Computed density, formation energy, net spin moment per atom and mean nearest-neighbour distance of crystals of space group Cmmm

Below are density, formation energy, net spin moment per atom and mean nearest-neighbour distance for 11 crystals of space group Cmmm. Every value comes from WC calculations done in SIESTA 5.4.2.

```
crystal     density (g/cm³)  formation energy (eV/atom)  net moment per atom (μB)  mean nearest-neighbour distance (Å)
FeCo3                  9.02                       0.026                      1.84                                2.472
Mn3Zn4Cu               8.06                       0.012                      1.06                                2.579
Mn3Zn4Ni               8.05                      -0.030                      1.14                                2.568
CoMoSi4                5.76                      -0.254                      0.14                                2.534
NbRuO4                 6.42                      -1.958                      0.03                                2.001
Ti2VWO8                6.02                      -2.835                      0.23                                1.936
TiVO4                  4.48                      -2.951                      0.17                                1.922
Hf2VWO8                8.52                      -2.973                      0.25                                1.979
Ti3VO8                 4.37                      -3.034                      0.08                                1.928
La3TiAl2O9             6.50                      -3.415                      0.06                                2.045
La3Sc2TiO9             6.03                      -3.482                      0.03                                2.108
```

- Those that contain oxygen, 7 in number, average a net spin moment per atom of 0.12 μB. For the other crystals the mean is 1.04 μB.
- As a rule, though with exceptions, the formation energy is higher in crystals whose net spin moment per atom is larger.
- An exception is Hf2VWO8 against CoMoSi4. Its net spin moment per atom is larger (0.25 μB against 0.14 μB), yet its formation energy is lower (-2.973 eV/atom against -0.254 eV/atom).